Table of Grüneisen parameter, linear thermal expansion coefficient at 300 K and elastic constant C12: crystals of space group Fd-3m

For 10 crystals of space group Fd-3m, the Grüneisen parameter, linear thermal expansion coefficient at 300 K and elastic constant C12 given here were computed at the PET-OMAD-S level using UPET. The mean atomic mass given in the table is derived from the composition alone.

\begin{tabular}{lrrrr}
\hline
crystal & Grüneisen parameter at 300 K & linear thermal expansion at 300 K (×10⁻⁶/K) & C12 (GPa) & mean atomic mass (u) \\
\hline
SnS2 & 0.11 & 1 & 27.30 & 60.94 \\
NbW & 1.55 & 6 & 167.68 & 138.37 \\
VW & 1.51 & 6 & 182.17 & 117.39 \\
TaW & 1.74 & 6 & 192.15 & 182.39 \\
HfS2 & 0.54 & 7 & 30.40 & 80.87 \\
ZrS2 & 0.58 & 8 & 29.71 & 51.78 \\
LiAl & 1.37 & 22 & 36.21 & 16.96 \\
LiCd & 1.56 & 27 & 38.01 & 59.67 \\
LiZn & 1.47 & 27 & 39.35 & 36.16 \\
LiGa & 1.62 & 31 & 36.91 & 38.33 \\
\hline
\end{tabular}

Of all entries, TaW shows the highest elastic constant C12 (192.15 GPa). At the other end stands SnS2, with 27.30 GPa. The Grüneisen parameters and elastic constants C12 broadly follow each other: where the Grüneisen parameter is larger, the elastic constant C12 is mostly higher too. LiGa and VW run counter to this tendency. LiGa has the larger Grüneisen parameter of the two, 1.62 against 1.51, but a lower elastic constant C12, 36.91 GPa against 182.17 GPa. Replacing one element by the next one down its group does not change the elastic constant C12 in a single direction: VW 182.17 GPa, NbW 167.68 GPa, TaW 192.15 GPa.